## Overview of maximum zone-centre phonon frequency without LO shift and volume per atom in crystals of space group P-3m1

This page collects the maximum zone-centre phonon frequency without LO shift and volume per atom of 9 crystals of space group P-3m1, as calculated with MACE-MPA-0 in MACE.

| crystal | max. phonon at Γ, no LO shift (cm⁻¹) | volume per atom (Å³) |
|---|---|---|
| MgHfCu2O4 | 729 | 13.2 |
| Sc2BN3 | 680 | 9.7 |
| ZrTa2B3 | 601 | 12.9 |
| Ba2MgO3 | 437 | 17.5 |
| K2HfPbO4 | 418 | 18.7 |
| Fe3Ir6Si2Ge | 318 | 13.8 |
| NbW2 | 237 | 16.7 |
| TaNb2Ru9 | 189 | 15.1 |
| NiPdBi2 | 161 | 21.4 |

- On the whole, crystals with a higher maximum zone-centre phonon frequency without LO shift have a smaller volume per atom, though the trend is not strict.
- Comparing K2HfPbO4 and TaNb2Ru9 shows an exception. The maximum zone-centre phonon frequency without LO shift is higher for K2HfPbO4 (418 cm⁻¹) than for TaNb2Ru9 (189 cm⁻¹). The volume per atom, however, is larger for K2HfPbO4 (18.7 Å³) than for TaNb2Ru9 (15.1 Å³).
- The maximum zone-centre phonon frequency without LO shift is highest for MgHfCu2O4 and lowest for NiPdBi2, at 729 cm⁻¹ and 161 cm⁻¹ respectively.